## Calculated band gap and density for crystals that contain sulfur

The table below lists band gap and density for 15 crystals that contain sulfur, all calculated with r2SCAN in GPAW.

```
crystal       structure  band gap (eV)  density (g/cm³)
NaYS2              R-3m           2.72              3.2
Na12Zn2SeS7        P3m1           2.60              2.5
In2CdS4           I-42m           1.79              4.3
CdS              P6_3mc           1.56              4.7
ZnCd2SeS2          P3m1           1.12              4.9
CdGeCS             Pmm2           0.16              5.3
Hg4SeS3            P3m1           0.00              7.5
Hg4Se3S           P-43m           0.00              7.7
V4GaS8            F-43m           0.00              3.8
GeSnTeS          P4/mmm           0.00              5.5
Ti6FeTeS            P-6           0.00              5.9
Ta3WS8             Cmmm           0.00              6.9
ZnAu2GeSe2S2       Fmm2           0.00              6.8
NaCu4SeS3          P3m1           0.00              4.8
Ba2Au2CS          P-6m2           0.00              8.1
```

For density, the range runs from 2.5 g/cm³ for Na12Zn2SeS7 up to 8.1 g/cm³ for Ba2Au2CS. In most cases a larger band gap goes along with a lower density. CdGeCS goes against this: its band gap is larger than that of V4GaS8 (0.16 eV against 0.00 eV), yet its density is higher (5.3 g/cm³ against 3.8 g/cm³). If we split the table, the 3 crystals that contain sodium come to 3.5 g/cm³ on average for density, and the remaining ones to 6.0 g/cm³.